What follows is a table of 7 crystals that contain phosphorus with their volume per atom and density. None of the values is measured. All were calculated at the revPBE+D3(BJ) level using CP2K 2026.2.

| crystal | structure | volume per atom (Å³) | density (g/cm³) |
|---|---|---|---|
| AlP | rock salt | 15.2 | 3.168 |
| GaBPN | P-6m2 | 14.1 | 3.693 |
| Al2PN | R3m | 14.5 | 2.841 |
| Al2SbP | R3m | 23.8 | 3.603 |
| Ca12Bi2Sb3PO3 | Fmm2 | 24.5 | 4.331 |
| Al3SbPN | P3m1 | 18.3 | 3.739 |
| AlInPBr | Pm | 24.3 | 4.312 |

The density spans from 2.841 g/cm³ for Al2PN up to 4.331 g/cm³ for Ca12Bi2Sb3PO3. On the whole, crystals with a higher density also have a larger volume per atom, though the pattern is not without exceptions.

The tendency does not always hold. For GaBPN the density is 3.693 g/cm³, for AlP it is 3.168 g/cm³. The volume per atom of GaBPN is 14.1 Å³, which is smaller than the 15.2 Å³ of AlP. To obtain the density, we divide the mean atomic mass by the volume per atom. If the mass is in u and the volume in Å³, a factor of 1.6605 converts the result to g/cm³.